Net spin moments per atom for a set of crystals that contain platinum

Here are the net spin moments per atom I calculated for 12 crystals that contain platinum, using r2SCAN as implemented in VASP 6.6.1. Before these calculations, the structures were relaxed with PBEsol. The column with the mean atomic mass needs no calculation, as it is fixed by the formula.

```
crystal,structure,mean atomic mass (u),net moment per atom (μB)
Cr3Pt2W3,R32,137,0.530
MnPtSb,I-4m2,124,0.000
Cr2PtW,Ama2,121,0.545
MnPtO3,R3c,60,0.000
FeCoNi4Pt6,I4/mmm,127,0.899
Mn3PtF8,P-42m,43,0.250
Fe3Co4Ni4Pt,Pmm2,69,1.571
Ni2Pt12Ru,I4/m,171,0.421
FeNi2Pt3,P2/m,126,1.009
Fe3Co4Pt,Cmmm,75,2.033
NiPt,Pmmn,127,0.610
MnFeNi9Pt,P4mm,70,1.098
```

If you separate out the 3 crystals that contain cobalt, their mean net spin moment per atom is 1.501 μB, against 0.496 μB for the remaining ones. Between the net spin moment per atom and the mean atomic mass I can see no clear relation in this table.